A table of density, band gap and lattice parameter a for crystals of space group P2_13

I ran PBEsol calculations in SIESTA 5.4.2 for 6 crystals of space group P2_13, and the table below gives the density, band gap and lattice parameter a that came out of them.

| crystal | density (g/cm³) | band gap (eV) | a (Å) |
|---|---|---|---|
| PtGe | 13.8 | 0.00 | 5.057 |
| PdGe | 9.6 | 0.00 | 4.985 |
| RhSi | 8.5 | 0.00 | 4.686 |
| NiGe | 8.5 | 0.00 | 4.677 |
| NiSi | 6.4 | 0.00 | 4.473 |
| CoSi | 6.8 | 0.00 | 4.396 |

No crystal in the table has a lattice parameter a above that of PtGe, which is 5.057 Å, or below that of CoSi, which is 4.396 Å. The density and the lattice parameter a broadly go together here, so that a higher density usually comes with a larger lattice parameter a. Not every pair fits, though. CoSi has a density of 6.8 g/cm³ and NiSi one of 6.4 g/cm³, so CoSi is the one with the higher density, and still its lattice parameter a of 4.396 Å is smaller than the 4.473 Å of NiSi. The 3 crystals that contain germanium have a mean lattice parameter a of 4.906 Å, while the others average 4.518 Å. Calculations with PBEsol usually underestimate band gaps compared with measurements.